The table below lists the Poisson's ratio and maximum zone-centre phonon frequency without LO shift of 7 crystals that contain manganese. All values were calculated with PET-OMat-S in UPET.

```
crystal     structure  Poisson's ratio  max. phonon at Γ, no LO shift (cm⁻¹)
MnNiC2O6          R-3             0.29                                  1391
MnCrB8           C2/m             0.17                                   925
MnWB2            Amm2             0.25                                   732
MnAl2W         P4/mmm             0.28                                   353
MnFe6PdPt2       P4mm             0.33                                   268
MnFe3Ni3Pd       P4mm             0.32                                   268
MnCo2Pt          Pmm2             0.30                                   236
```

The maximum zone-centre phonon frequency without LO shift ranges from 236 cm⁻¹ for MnCo2Pt to 1391 cm⁻¹ for MnNiC2O6. A higher Poisson's ratio usually goes together with a lower maximum zone-centre phonon frequency without LO shift in this table. The tendency does not hold for MnNiC2O6 and MnWB2. Of the two, MnNiC2O6 has the higher Poisson's ratio, at 0.29 compared with 0.25. Its maximum zone-centre phonon frequency without LO shift, however, is higher: 1391 cm⁻¹ compared with 732 cm⁻¹.